The following table holds calculated values of the band gap, Poisson's ratio, Young's modulus and elastic constant C12 for 6 crystals that contain lead. The calculations were done with revTPSS in VASP 6.6.1.

| crystal | band gap (eV) | Poisson's ratio | Young's modulus (GPa) | C12 (GPa) |
|---|---|---|---|---|
| CsPbBr3 (cubic perovskite) | 1.8 | 0.31 | 23 | 6.1 |
| PbZrO3 (cubic perovskite) | 2.4 | 0.29 | 212 | 86.7 |
| HfPbO3 (cubic perovskite) | 2.4 | 0.28 | 236 | 90.7 |
| PbTiO3 (cubic perovskite) | 1.6 | 0.27 | 263 | 117.3 |
| SnPbTeS (P4/mmm) | 0.0 | 0.27 | 67 | 52.9 |
| PbTe (rock salt) | 0.8 | 0.25 | 63 | 3.8 |

The band gap and the Poisson's ratio broadly rise together: the crystals with a larger band gap mostly have a higher Poisson's ratio. An exception is seen with HfPbO3 and CsPbBr3: HfPbO3 has the larger band gap (2.4 eV against 1.8 eV), yet its Poisson's ratio (0.28) is lower than that of CsPbBr3 (0.31). The 3 crystals that contain oxygen have a mean band gap of 2.1 eV, and the others one of 0.9 eV.